Calculated values of volume per atom, lattice parameter b and density for 7 crystals of space group R-3m follow. Method: MACE-MPA-0. Program: MACE. Mean atomic mass is derived from composition and is not a calculated result.

| crystal | volume per atom (Å³) | b (Å) | density (g/cm³) | mean atomic mass (u) |
|---|---|---|---|---|
| GaInTe2 | 28.4 | 4.3144 | 6.4 | 109.9 |
| GaAgTe2 | 25.4 | 4.1287 | 7.1 | 108.2 |
| GaCuTe2 | 23.2 | 4.0403 | 7.0 | 97.1 |
| LiLaO2 | 18.0 | 3.7652 | 4.1 | 44.5 |
| NaYO2 | 14.3 | 3.4289 | 4.2 | 36.0 |
| MgZnO2 | 9.9 | 3.0446 | 5.1 | 30.4 |
| MgNiO2 | 9.7 | 3.0244 | 4.9 | 28.7 |

Of these crystals, GaInTe2 has the largest lattice parameter b, at 4.3144 Å, and MgNiO2 the smallest lattice parameter b, at 3.0244 Å. Without exception, a crystal with a higher place by volume per atom also has a higher place by lattice parameter b. The lattice parameter b averages 4.1611 Å among the 3 crystals that contain tellurium and 3.3158 Å among the others.